This table contains 10 films with (111) faces. For each, the work function and density of states near the Fermi level were calculated with r2SCAN in GPAW 26.7.0. Before these calculations, all structures had been relaxed with PBE.

| crystal | crystal structure | film | work function (eV) | DOS within 0.2 eV of the Fermi level (states/eV per atom) |
|---|---|---|---|---|
| TiH2(111) | fluorite | 23.0 Å | 4.1 | 0.596 |
| AlAg(111) | – | 10 Å, Al at the surface | 4.3 | 0.356 |
| NbZn3(111) | – | 9 Å, Zn at the surface | 4.3 | 0.622 |
| Ag(111) | fcc | 14.4 Å | 4.4 | 0.281 |
| Be2B(111) | antifluorite | 10.6 Å | 4.5 | 0.293 |
| HfRh3(111) | Cu3Au type | 9.1 Å | 4.6 | 0.940 |
| Cu(111) | fcc | 12.6 Å | 4.8 | 0.306 |
| CoSi2(111) | – | 12 Å, Si at the surface | 5.2 | 0.508 |
| Au(111) | fcc | 12.0 Å | 5.2 | 0.292 |
| Pd(111) | fcc | 13.7 Å | 5.2 | 2.153 |

Ordering the crystals by work function gives no recognisable order in the density of states near the Fermi level. The density of states near the Fermi level is highest for Pd(111), at 2.153 states/eV per atom, and lowest for Ag(111), at 0.281 states/eV per atom.